**Calculated values: distance to the site's neighbours and change in volume per atom of copper-doped crystals that contain nickel**

The table lists the distance to the site's neighbours and change in volume per atom of 9 copper-doped crystals that contain nickel, calculated with EAM in LAMMPS.

| crystal | crystal structure | defect | mean distance to neighbours (Å) | change in volume (%) |
|---|---|---|---|---|
| Fe3Co2Ni | P4/mmm | Cu-doped, cell of 24 atoms | 2.4801 | 0.525 |
| Fe7Ni | Im-3m | Cu-doped, cell of 32 atoms | 2.4947 | 0.379 |
| Ni | fcc | Cu-doped, cell of 27 atoms | 2.4994 | 0.293 |
| FeNi6Pt | Fm-3m | Cu-doped, cell of 32 atoms | 2.5152 | 0.219 |
| FeNi | P4/mmm | Cu-doped, cell of 32 atoms | 2.5381 | 0.078 |
| ZrNi3 | P6_3/mmc | Cu-doped, cell of 24 atoms | 2.6305 | 0.400 |
| Ti3Ni4 | R-3 | Cu-doped, cell of 28 atoms | 2.7400 | 0.298 |
| TaNi5 | F-43m | Cu-doped, cell of 24 atoms | 2.7695 | 0.404 |
| ZrNi5 | F-43m | Cu-doped, cell of 24 atoms | 2.7887 | 0.348 |

The change in volume per atom is largest for Cu-doped Fe3Co2Ni, with 0.525 %, and smallest for Cu-doped FeNi, with 0.078 %. Across the table, the change in volume per atom and the distance to the site's neighbours vary without a recognizable connection.